Here we have 13 crystals of four elements, and the table gives their mean nearest-neighbour distance and density as we calculate them with PET-MAD-S 1.6+D3(BJ) in UPET 0.3.1. We work out the mean atomic mass from the formula, so it isn't a result of the calculations.

```
crystal      structure  mean nearest-neighbour distance (Å)  mean atomic mass (u)  density (g/cm³)
As2SeSI2        Pmn2_1                               2.5440                    86              5.0
Cd4HgTe3Se2        R3m                               2.7217                   119              6.2
Bi3SbTe5Se          Pm                               3.0042                   147              7.3
ZnCdSeS             Cm                               2.4075                    72              5.1
Al2Ga4As3P3         P1                               2.3770                    54              4.2
BiSb3Te3Se3         Pm                               2.9017                   119              6.5
Zr3HfSe6S2          Pm                               2.6173                    83              5.5
AlIn2Sb2As        P3m1                               2.6473                    96              5.2
Sc2InBiTe6          Pm                               2.9038                   118              6.3
BaZnSbF         P4/nmm                               2.6865                    86              6.0
HfSi2GeO8         Imm2                               1.7970                    36              6.5
AlInAsP           Pmm2                               2.4448                    62              4.3
Zn2BeHg3S6          Cm                               2.3018                    78              6.1
```

Of all these crystals, HfSi2GeO8 shows the smallest mean nearest-neighbour distance at 1.7970 Å, while Bi3SbTe5Se reaches 3.0042 Å, the largest mean nearest-neighbour distance here. Mean atomic mass and mean nearest-neighbour distance tend to move together here: a higher mean atomic mass usually comes with a larger mean nearest-neighbour distance. One exception shows up with Zn2BeHg3S6 and AlInAsP: Zn2BeHg3S6 has the higher mean atomic mass (78 u against 62 u), and still its mean nearest-neighbour distance is smaller, 2.3018 Å against 2.4448 Å.